The table below gives the formation energy, density of states near the Fermi level and volume per atom for 10 crystals of space group P4/mmm. All numbers come from PBE+rVV10L calculations run in VASP 6.6.1.

| crystal | formation energy (eV/atom) | DOS within 0.2 eV of the Fermi level (states/eV per atom) | volume per atom (Å³) |
|---|---|---|---|
| HfWO4 | -2.49 | 0.74 | 10.359 |
| ZrNbC2 | -0.74 | 0.32 | 12.102 |
| TiNbC2 | -0.75 | 0.33 | 10.802 |
| TiTaW2 | 0.00 | 1.23 | 16.475 |
| Sr5AlHg4 | -0.47 | 0.64 | 31.218 |
| NiPtMo6 | 0.00 | 0.85 | 14.912 |
| Co6NiPt | -0.02 | 1.13 | 11.427 |
| Ca2FeCuO4 | -1.96 | 0.36 | 12.045 |
| HfNbC2 | -0.79 | 0.31 | 11.872 |
| Fe6NiPt | -0.01 | 0.92 | 12.243 |

Most crystals with a higher formation energy also show a larger volume per atom. This does not have to hold for every pair. One exception can be seen when TiNbC2 is compared with Ca2FeCuO4. TiNbC2 has the higher formation energy, -0.75 eV/atom against -1.96 eV/atom. But its volume per atom is smaller, 10.802 Å³ against 12.045 Å³. One element changes down its group in the series TiNbC2 -0.75 eV/atom, ZrNbC2 -0.74 eV/atom, HfNbC2 -0.79 eV/atom. The formation energy neither increases nor decreases all the way.